Crystals of two elements: entropy at 298 K, Grüneisen parameter and mean nearest-neighbour distance

The calculations cover 11 crystals of two elements. They were run with PBEsol in VASP 6.6.1. The table collects the resulting entropy at 298 K, Grüneisen parameter and mean nearest-neighbour distance.

```json
[
  {"crystal": "Zr2Fe (I4/mcm)", "entropy at 298 K (J/(K·mol of atoms))": 35.74, "Grüneisen parameter at 300 K": 1.16, "mean nearest-neighbour distance (Å)": 2.67},
  {"crystal": "TiAl (P4/mmm)", "entropy at 298 K (J/(K·mol of atoms))": 24.51, "Grüneisen parameter at 300 K": 1.39, "mean nearest-neighbour distance (Å)": 2.80},
  {"crystal": "SrCd (CsCl type)", "entropy at 298 K (J/(K·mol of atoms))": 51.22, "Grüneisen parameter at 300 K": 1.39, "mean nearest-neighbour distance (Å)": 3.45},
  {"crystal": "HfSe (WC type)", "entropy at 298 K (J/(K·mol of atoms))": 32.74, "Grüneisen parameter at 300 K": 1.54, "mean nearest-neighbour distance (Å)": 2.69},
  {"crystal": "BeNi (CsCl type)", "entropy at 298 K (J/(K·mol of atoms))": 18.12, "Grüneisen parameter at 300 K": 1.54, "mean nearest-neighbour distance (Å)": 2.24},
  {"crystal": "SrO (rock salt)", "entropy at 298 K (J/(K·mol of atoms))": 27.33, "Grüneisen parameter at 300 K": 1.64, "mean nearest-neighbour distance (Å)": 2.57},
  {"crystal": "TaW (Fd-3m)", "entropy at 298 K (J/(K·mol of atoms))": 34.90, "Grüneisen parameter at 300 K": 1.73, "mean nearest-neighbour distance (Å)": 2.78},
  {"crystal": "Y2O3 (P-3m1)", "entropy at 298 K (J/(K·mol of atoms))": 21.02, "Grüneisen parameter at 300 K": 1.89, "mean nearest-neighbour distance (Å)": 2.26},
  {"crystal": "Al3Pd5 (Cmmm)", "entropy at 298 K (J/(K·mol of atoms))": 31.63, "Grüneisen parameter at 300 K": 2.25, "mean nearest-neighbour distance (Å)": 2.58},
  {"crystal": "TaPt (P4/mmm)", "entropy at 298 K (J/(K·mol of atoms))": 37.83, "Grüneisen parameter at 300 K": 2.32, "mean nearest-neighbour distance (Å)": 2.79},
  {"crystal": "Al3Ag (Cu3Au type)", "entropy at 298 K (J/(K·mol of atoms))": 34.83, "Grüneisen parameter at 300 K": 2.57, "mean nearest-neighbour distance (Å)": 2.85}
]
```

A higher entropy at 298 K usually means a larger mean nearest-neighbour distance in this table. The link is a tendency, not an exact one. An exception appears with Zr2Fe and TiAl. Of the two, Zr2Fe has the higher entropy at 298 K: 35.74 J/(K·mol of atoms) versus 24.51 J/(K·mol of atoms). Its mean nearest-neighbour distance, however, is smaller: 2.67 Å versus 2.80 Å.

TaPt and Al3Ag give another counterexample. Here TaPt has a higher entropy at 298 K than Al3Ag, at 37.83 J/(K·mol of atoms) versus 34.83 J/(K·mol of atoms). But the mean nearest-neighbour distance of TaPt is smaller, at 2.79 Å versus 2.85 Å. The mean nearest-neighbour distance is largest for SrCd (3.45 Å). It is smallest for BeNi (2.24 Å).